# Computed maximum zone-centre phonon frequency without LO shift and formation energy for crystals of space group C222

I computed the maximum zone-centre phonon frequency without LO shift and formation energy for 15 crystals of space group C222 with MACE-MPA-0, using MACE, and collect the results in the following table.

```
crystal,"max. phonon at Γ, no LO shift (cm⁻¹)",formation energy (eV/atom)
Zr3HfO8,688.14,-3.5633
TiSi2O6,1097.71,-3.0269
TiGe2O6,913.51,-2.2375
Nb2MoSi6,396.18,-0.5351
NbMo2Si6,408.39,-0.5068
WMo2Si6,427.11,-0.4147
NbW2Si6,425.17,-0.3882
Zr2WMoSi8,370.97,-0.3752
NbCr2Si6,419.32,-0.3729
Ta2NbAl6,336.93,-0.1860
Ti2TaCo6,241.69,-0.1815
AuPdSn4Sb4,117.59,-0.0904
CoAuSn8,178.45,-0.0710
AuPdBi4Sb4,113.25,-0.0345
AgAuBi8,99.48,0.0373
```

In this table AgAuBi8 has the highest formation energy, 0.0373 eV/atom, and Zr3HfO8 the lowest, −3.5633 eV/atom. In most cases, the crystal with the higher formation energy has the lower maximum zone-centre phonon frequency without LO shift.

The tendency does not hold for NbW2Si6 and Nb2MoSi6: although the formation energy of NbW2Si6 (−0.3882 eV/atom) is higher than that of Nb2MoSi6 (−0.5351 eV/atom), the maximum zone-centre phonon frequency without LO shift of NbW2Si6 (425.17 cm⁻¹) is higher than that of Nb2MoSi6 (396.18 cm⁻¹). Down the group, the formation energy goes up at some steps and down at others: NbCr2Si6 −0.3729 eV/atom, NbMo2Si6 −0.5068 eV/atom, NbW2Si6 −0.3882 eV/atom.